Calculations with PBE in GPAW 26.7.0 provide the band gap, formation energy, density and mean nearest-neighbour distance of the 11 crystals that contain chlorine compiled below.

```
crystal	structure	band gap (eV)	formation energy (eV/atom)	density (g/cm³)	mean nearest-neighbour distance (Å)
Ag3BrCl2	P-6m2	0.7	-0.399	5.6	2.8310
Tl2GeI3Cl3	R3m	0.2	-0.710	4.9	2.7124
Cs2WCl2F4	P4/mmm	0.0	-1.781	4.5	2.5242
GaCuAsCl	I2_12_12_1	0.2	-0.282	4.3	2.4249
CsRbSnBr4Cl2	I-4m2	1.6	-1.413	3.7	2.8654
KLaBr3Cl	R3m	3.4	-2.091	3.6	3.0607
LaYCl6	P-6	3.8	-2.373	3.6	2.8769
K2ReCl2F4	P4/mmm	0.0	-1.662	3.4	2.4790
KLaBrCl3	R3m	3.8	-2.226	3.1	2.9567
RbK2SbCl6	Fm-3m	3.3	-1.505	2.2	2.9789
K2ClF	Pma2	5.0	-2.268	2.0	2.7129
```

In most cases, the band gap is larger where the mean nearest-neighbour distance is larger. The tendency does not hold for RbK2SbCl6 relative to K2ClF: with 2.9789 Å against 2.7129 Å, RbK2SbCl6 has the larger mean nearest-neighbour distance, but its band gap of 3.3 eV is smaller than that of K2ClF, 5.0 eV. Cs2WCl2F4 and GaCuAsCl do not follow the tendency either. The mean nearest-neighbour distance of Cs2WCl2F4 (2.5242 Å) is larger than that of GaCuAsCl (2.4249 Å), and the band gap of Cs2WCl2F4 (0.0 eV) is nevertheless smaller than that of GaCuAsCl (0.2 eV). Not all of these crystals are necessarily accessible. Calculations of this kind do not decide the question, and some crystals exist only on paper.